Computed formation energy, Young's modulus, mean nearest-neighbour distance and minimum direct gap for crystals of four elements

Calculations with PBEsol in Quantum ESPRESSO yield the formation energy, Young's modulus, mean nearest-neighbour distance and minimum direct gap of the 11 crystals of four elements in the table.

```
crystal	structure	formation energy (eV/atom)	Young's modulus (GPa)	mean nearest-neighbour distance (Å)	minimum direct gap (eV)
Al2GaSb2As	I-4m2	-0.20	83.02	2.567	0.39
Al2InAsP2	I-4m2	-0.40	99.27	2.421	1.65
MgCdHgS3	P3m1	-0.74	45.87	2.490	0.65
Y2ScGaN4	R-3m	-1.44	225.52	2.276	1.35
Si2SnPbO8	Cmmm	-1.90	277.32	1.847	0.96
HfTiN2O	I4mm	-2.17	120.29	1.921	1.35
Al2GaInO6	P-3m1	-2.39	245.97	1.915	2.80
TiSi2SnO8	I-4m2	-2.53	254.22	1.697	3.00
K2SrNb2O7	I4/mmm	-2.73	143.89	2.137	1.93
Ba2TaAlO6	P4/mmm	-3.06	286.81	2.130	1.32
Y2ScAlO6	P-6m2	-3.48	200.58	2.008	3.13
```

The Young's modulus of Ba2TaAlO6, 286.81 GPa, is the highest in the table, and that of MgCdHgS3, 45.87 GPa, is the lowest. On the whole, the mean nearest-neighbour distance falls as the Young's modulus rises, though not in every case. The tendency does not hold for Y2ScGaN4 and HfTiN2O: the Young's modulus of Y2ScGaN4 is higher (225.52 GPa against 120.29 GPa), but its mean nearest-neighbour distance, 2.276 Å, is larger than that of HfTiN2O, 1.921 Å. Averaged over the 7 crystals that contain oxygen, the Young's modulus is 218.44 GPa, against 113.42 GPa for the rest.